Collected here are 14 crystals that contain copper together with their formation energy and mean nearest-neighbour distance, as calculated in the unnamed code with LDA. The mean atomic mass in the table is not a result of the calculations but follows directly from the formula.

| crystal | formation energy (eV/atom) | mean atomic mass (u) | mean nearest-neighbour distance (Å) |
|---|---|---|---|
| MnCu6O8 (Fm-3m) | −0.92 | 38 | 1.9697 |
| PrMg2Cu9 (P6_3/mmc) | −0.13 | 63 | 2.5126 |
| Al2Ni5Cu (I4/mmm) | −0.46 | 51 | 2.4565 |
| Cu3AuSn4 (C2) | −0.10 | 108 | 2.5609 |
| Ti2NbCu3 (P3m1) | 0.14 | 63 | 2.6069 |
| Ba2Cu3Cl2O4 (I4/mmm) | −1.76 | 55 | 2.2560 |
| Cu4AuSn (C2) | −0.01 | 95 | 2.5777 |
| CeMg2Cu9 (P6_3/mmc) | −0.13 | 63 | 2.5119 |
| Ti2TaCu6Pt3 (Pmm2) | −0.18 | 104 | 2.5812 |
| AlCu (C2/m) | −0.25 | 45 | 2.4176 |
| EuMg2Cu9 (P6_3/mmc) | −0.15 | 64 | 2.5111 |
| CuRhF8 (Imm2) | −1.46 | 32 | 1.7995 |
| NiCu7Ag2Ir2 (Pmm2) | 0.18 | 92 | 2.5389 |
| V2CuSe4 (spinel) | −0.54 | 69 | 2.3421 |

The largest mean nearest-neighbour distance belongs to Ti2NbCu3 (2.6069 Å) and the smallest to CuRhF8 (1.7995 Å). The mean nearest-neighbour distance and the formation energy largely go together: a larger mean nearest-neighbour distance usually comes with a higher formation energy. Ti2TaCu6Pt3 and NiCu7Ag2Ir2 provide a counterexample. The mean nearest-neighbour distance of Ti2TaCu6Pt3 is larger (2.5812 Å against 2.5389 Å), but the formation energy of Ti2TaCu6Pt3 is lower (−0.18 eV/atom against 0.18 eV/atom).